## Computed mean nearest-neighbour distance and surface energy of films with (001) faces that contain indium

The table lists the mean nearest-neighbour distance and surface energy of 9 films with (001) faces that contain indium, which we calculate with PET-MAD-S 1.6 in UPET 0.3.1.

| crystal | crystal structure | film | mean nearest-neighbour distance (Å) | surface energy (J/m²) |
|---|---|---|---|---|
| In2MoO6(001) | P4_2/mnm | 4.8 Å | 1.955 | 1.618 |
| Sc2InN3(001) | Immm | 14.4 Å | 2.183 | 2.866 |
| ScInN2(001) | I4_1/amd | 4.5 Å | 2.202 | 1.108 |
| InN(001) | rock salt | 4.6 Å | 2.299 | 0.947 |
| YInN2(001) | I4_1/amd | 9.3 Å | 2.306 | 1.153 |
| GaInS3(001) | C2/m | 14.0 Å | 2.346 | 0.810 |
| InCl(001) | Cmcm | 6.7 Å | 2.781 | 0.193 |
| AlIn6(001) | C2/m | 9.4 Å | 3.079 | 0.405 |
| In(001) | bcc | 9.3 Å | 3.183 | 0.460 |

At 3.183 Å, the mean nearest-neighbour distance of In(001) exceeds that of every other crystal here, and at 1.955 Å, the mean nearest-neighbour distance of In2MoO6(001) falls below all the rest. A larger mean nearest-neighbour distance tends to go with a lower surface energy in this set.

One exception involves In(001) and InCl(001). The mean nearest-neighbour distance of In(001) is larger (3.183 Å against 2.781 Å), but its surface energy is higher (0.460 J/m² against 0.193 J/m²). The mean nearest-neighbour distance barely separates Sc2InN3(001) (2.183 Å) from ScInN2(001) (2.202 Å), yet their surface energy differs clearly, at 2.866 J/m² and 1.108 J/m².